Mean nearest-neighbour distance and surface energy of films with (001) faces that contain oxygen

The table below lists the mean nearest-neighbour distance and surface energy of 6 films with (001) faces that contain oxygen, all calculated with PBE in SIESTA 5.4.2.

```
crystal       crystal structure    film  mean nearest-neighbour distance (Å)  surface energy (J/m²)
IrO2(001)                rutile   6.3 Å                                1.922                  2.308
RhO2(001)                rutile   7.7 Å                                1.921                  2.039
Ta2ZnO6(001)                 C2  17.5 Å                                1.884                  1.192
MgO(001)              rock salt   4.2 Å                                2.132                  1.010
ZnO(001)              rock salt  10.8 Å                                2.144                  0.867
Ba2CuO3(001)               Immm  19.4 Å                                2.230                  0.458
```

Of all the crystals listed, IrO2(001) has the highest surface energy (2.308 J/m²) and Ba2CuO3(001) the lowest (0.458 J/m²). There is an inverse tendency here: a higher surface energy usually comes with a smaller mean nearest-neighbour distance. The tendency does not always hold. For IrO2(001) the surface energy is 2.308 J/m², for Ta2ZnO6(001) it is 1.192 J/m². The mean nearest-neighbour distance of IrO2(001) is 1.922 Å, which is larger than the 1.884 Å of Ta2ZnO6(001).